Computed values for crystals of four elements: effective electron mass and minimum direct gap

Calculations with r2SCAN+rVV10 in VASP 6.6.1 give the effective electron mass and minimum direct gap of the 12 crystals of four elements listed in the table below. Before these calculations were made, the structures were relaxed with PBE, a different method. The mean atomic mass needs no calculation of this kind, since the formula determines it.

| crystal | structure | electron mass (mₑ) | minimum direct gap (eV) | mean atomic mass (u) |
|---|---|---|---|---|
| Al2GaInO6 | Cm | 0.30 | 2.57 | 33.5 |
| Sr2ZrSnO6 | C2/m | 0.50 | 4.40 | 48.1 |
| YAlGa2N4 | Pm | 0.22 | 2.36 | 38.9 |
| ScPb2SbO6 | Fm-3m | 0.31 | 3.17 | 67.7 |
| AlGa3InP5 | R3m | 0.16 | 1.50 | 50.6 |
| KNa2SbCl6 | P4/m | 0.25 | 1.40 | 42.0 |
| Mg2GeSnO6 | R3 | 0.32 | 3.75 | 33.6 |
| CdHgPCl | Pmm2 | 0.20 | 1.47 | 94.9 |
| KNa2SbBr6 | P4/m | 0.19 | 1.01 | 68.6 |
| KNa2SbI6 | P4/m | 0.13 | 0.57 | 96.8 |
| LaYAl2O6 | I-42m | 0.64 | 4.16 | 37.8 |
| Ca2ZrTiO6 | Amm2 | 1.09 | 3.80 | 31.5 |

Of all the crystals in the table, Ca2ZrTiO6 has the largest effective electron mass, 1.09 mₑ, and KNa2SbI6 the smallest, 0.13 mₑ. A larger minimum direct gap mostly goes together with a larger effective electron mass in this table, although some crystals depart from this.

The tendency does not hold for Sr2ZrSnO6 and Ca2ZrTiO6. Here the crystal with the larger minimum direct gap, Sr2ZrSnO6 (4.40 eV against 3.80 eV), has the smaller effective electron mass: 0.50 mₑ against 1.09 mₑ. Along the series KNa2SbCl6 0.25 mₑ, KNa2SbBr6 0.19 mₑ, KNa2SbI6 0.13 mₑ, in which a single element moves down its group, the effective electron mass goes down with every step.